Here we look at 15 crystals that contain zirconium. Their minimum optical phonon frequency, maximum zone-centre phonon frequency without LO shift and mean nearest-neighbour distance were calculated with PET-OMat-S, using UPET 0.3.1, and are given in the table. The mean atomic mass in the table is not a calculated result, since it follows directly from the formula.

| crystal | structure | min. optical phonon at Γ (cm⁻¹) | max. phonon at Γ, no LO shift (cm⁻¹) | mean atomic mass (u) | mean nearest-neighbour distance (Å) |
|---|---|---|---|---|---|
| Zr4Fe3Mo5 | C2/m | 81.42 | 302.55 | 84 | 2.7089 |
| Zr2PtWSi4 | Pm | 89.60 | 399.78 | 84 | 2.5328 |
| ZrHfV2Si4 | Pm | 135.30 | 429.86 | 60 | 2.5088 |
| Zr2MoC | P6_3/mmc | -32.14 | 582.74 | 73 | 2.4624 |
| ZrNiSi2 | Pmm2 | -49.66 | 467.09 | 52 | 2.4587 |
| ZrCoSi2 | Pmn2_1 | 123.82 | 418.88 | 52 | 2.4503 |
| ZrPbSeO2 | P4/mmm | -173.52 | 379.80 | 82 | 2.3986 |
| Zr3C2N | P-31m | 183.57 | 663.49 | 52 | 2.3311 |
| ZrMo2CN2 | Imm2 | -123.24 | 670.99 | 54 | 2.1433 |
| Zr3V3C4 | P3m1 | -51.87 | 623.92 | 47 | 2.1419 |
| ZrHfSn2O8 | Pmmm | 17.62 | 753.35 | 53 | 2.0963 |
| Zr2HfCrF12 | R-3m | -98.73 | 565.90 | 40 | 2.0474 |
| ZrFe2O4 | spinel | 132.35 | 711.41 | 38 | 2.0471 |
| ZrNb2GeO8 | Pmm2 | -120.56 | 635.69 | 40 | 2.0182 |
| ZrWB4 | P-6m2 | 91.82 | 878.57 | 53 | 1.9796 |

Most of the time, the crystals whose mean nearest-neighbour distance is larger are the ones whose maximum zone-centre phonon frequency without LO shift is lower. Zr3C2N and Zr2HfCrF12 depart from this pattern. The mean nearest-neighbour distance is larger for Zr3C2N (2.3311 Å) than for Zr2HfCrF12 (2.0474 Å), yet the maximum zone-centre phonon frequency without LO shift of Zr3C2N, at 663.49 cm⁻¹, is higher than the 565.90 cm⁻¹ found for Zr2HfCrF12. Looking at the mean nearest-neighbour distance, the two ends are Zr4Fe3Mo5 (2.7089 Å) and ZrWB4 (1.9796 Å). A quick word on reading the phonon table: any negative value is really an imaginary frequency, so the structure would not stay stable in this form.